Calculated mean nearest-neighbour distance and density are given for 9 crystals that contain iron. The calculations used LDA and were run in VASP 6.6.1. Mean atomic masses in the table are derived from the formulae, not from the calculations. With LDA, calculated volumes are typically slightly too small, and the densities correspondingly slightly too high.

| crystal | structure | mean nearest-neighbour distance (Å) | mean atomic mass (u) | density (g/cm³) |
|---|---|---|---|---|
| LiFeTeS | P3m1 | 2.2279 | 55.6 | 4.912 |
| NdFeAsO | P4/nmm | 2.2668 | 72.8 | 8.085 |
| InFeAsN | P3m1 | 2.0639 | 64.9 | 7.093 |
| RbFeMo2O8 | P-3m1 | 1.8565 | 38.4 | 4.130 |
| Mn2FeNi3 | Cmmm | 2.3429 | 57.0 | 9.389 |
| Fe3Ni3Pt2 | P4mm | 2.5111 | 91.7 | 13.080 |
| FeSi2 | P4/mmm | 2.3270 | 37.3 | 5.147 |
| Fe2As | P4/nmm | 2.3127 | 62.2 | 8.751 |
| Fe2Pd9Pt | P4/mmm | 2.6535 | 105.4 | 12.636 |

In this table the mean nearest-neighbour distance is largest for Fe2Pd9Pt and smallest for RbFeMo2O8, with values of 2.6535 Å and 1.8565 Å. A larger mean nearest-neighbour distance mostly goes with a higher density in this set. FeSi2 and NdFeAsO do not follow this tendency. FeSi2 has the larger mean nearest-neighbour distance (2.3270 Å against 2.2668 Å), but its density (5.147 g/cm³) is lower than that of NdFeAsO (8.085 g/cm³).